## A table of minimum direct gaps for crystals that contain zinc

For 7 crystals that contain zinc we calculated the minimum direct gaps with r2SCAN, using the unnamed plane-wave code, and the results are collected in the table below. Before the calculations, the structures were relaxed with a different method, r2SCAN+rVV10. The mean atomic mass needs no calculation, as it follows from the formula alone.

```
crystal    structure  minimum direct gap (eV)  mean atomic mass (u)
ZnMoO4          C2/c                     3.20                 37.55
ZnS             Cmcm                     2.69                 48.72
MgZnSn2O4       P4mm                     1.75                 48.89
CaZnSn2O4       P4mm                     2.04                 50.86
ZnCdSn2O4       P4mm                     1.37                 59.90
ZnSn3O4         P4mm                     1.96                 60.69
ZnPbSe2        P-6m2                     0.57                107.63
```

Of all the crystals listed, ZnMoO4 has the largest minimum direct gap (3.20 eV) and ZnPbSe2 the smallest (0.57 eV). On the whole, crystals with a larger minimum direct gap tend to have a lower mean atomic mass, although the trend is not without exceptions. CaZnSn2O4 and MgZnSn2O4 go against this tendency: with a minimum direct gap of 2.04 eV, CaZnSn2O4 exceeds MgZnSn2O4 (1.75 eV) in this respect, yet its mean atomic mass, 50.86 u, is higher than that of MgZnSn2O4, 48.89 u.